Crystals of three elements compared by densities of states near the Fermi level

Here we turn to 11 crystals of three elements. Their densities of states near the Fermi level, as calculated with SG4 in VASP, are listed in the table that follows. The geometries entering these calculations come from a prior relaxation with r2SCAN. Only the mean atomic mass stands apart from the calculated values, because it is determined by the formula.

```
crystal	structure	mean atomic mass (u)	DOS within 0.2 eV of the Fermi level (states/eV per atom)
ZnBe6Ni	R-3m	22.27	0.20
ZrTi3N4	I4/mmm	36.36	0.42
ZrV3N4	I4/mmm	37.51	0.86
SrCuO2	Cmcm	45.79	0.17
Cu2GeS3	Imm2	49.32	0.09
Sc6In2O	Fm-3m	57.26	1.08
TaAl5Rh4	P4/mmm	72.75	0.32
Ni2Pd4Ge3	Amm2	84.55	0.32
InBiS2	P2_1/m	96.98	0.15
HfGaNi	P-62m	102.30	0.33
AgSnBi	R-3m	145.19	0.30
```

The density of states near the Fermi level does not appear to follow the mean atomic mass in any clear way across this table. The density of states near the Fermi level is highest for Sc6In2O, where it reaches 1.08 states/eV per atom, and lowest for Cu2GeS3, where it comes to 0.09 states/eV per atom.